# Calculated density of states near the Fermi level and work function of films with (100) faces that contain palladium

This table covers 9 films with (100) faces that contain palladium. Their density of states near the Fermi level and work function were calculated with PBE using VASP.

```
crystal           crystal structure                     film  DOS within 0.2 eV of the Fermi level (states/eV per atom)  work function (eV)
Ba2PdO3(100)                   Immm                    9.7 Å                                                       0.33               2.494
Cd2Ag15Pd3(100)                   –  10 Å, Cd at the surface                                                       0.35               4.152
AlNiPdBi(100)                Pmn2_1                    8.3 Å                                                       0.51               4.339
InPd6Sn2Sb3(100)                  –   8 Å, Sn at the surface                                                       0.40               4.367
Ag3Pd(100)                        –  10 Å, Pd at the surface                                                       0.29               4.499
Pd4Si3Ge(100)                     –  11 Å, Ge at the surface                                                       0.47               4.660
Hf3PdSi4(100)                     –  14 Å, Pd at the surface                                                       0.41               4.714
Cu2Pd5(100)                    C2/m                    5.5 Å                                                       1.44               4.853
PdIr4(100)                     C2/m                    7.9 Å                                                       1.32               5.354
```

The density of states near the Fermi level ranges from 0.29 states/eV per atom for Ag3Pd(100) to 1.44 states/eV per atom for Cu2Pd5(100). In most cases, a crystal whose work function is larger also has a higher density of states near the Fermi level. Compared with Cd2Ag15Pd3(100), Ag3Pd(100) has a larger work function, 4.499 eV against 4.152 eV. Even so, its density of states near the Fermi level of 0.29 states/eV per atom is lower than that of Cd2Ag15Pd3(100), 0.35 states/eV per atom.